**Calculated volume per atom and band gap for crystals that contain sulfur**

Here we compare 8 crystals that contain sulfur. We calculate their volume per atom and band gap with mBEEF, using VASP.

| crystal | volume per atom (Å³) | band gap (eV) |
|---|---|---|
| CdS (P3m1) | 25.81 | 1.83 |
| Mg2Cd3S5 (I-4m2) | 24.43 | 2.65 |
| Mg2SeS (P-4m2) | 24.26 | 3.95 |
| CdCu2SiSe2S2 (Fmm2) | 20.91 | 1.22 |
| LiAlS2 (P6_3/mmc) | 19.22 | 2.70 |
| Bi2SO2 (Pnnm) | 18.84 | 1.34 |
| Cu3AsS4 (P-43m) | 18.43 | 0.00 |
| CoS (NiAs type) | 12.29 | 0.00 |

On the whole, the crystals with the larger volume per atom also have the larger band gap. Compare CdS and Mg2SeS. The volume per atom of CdS is larger, 25.81 Å³ against 24.26 Å³, but its band gap is smaller: 1.83 eV against 3.95 eV.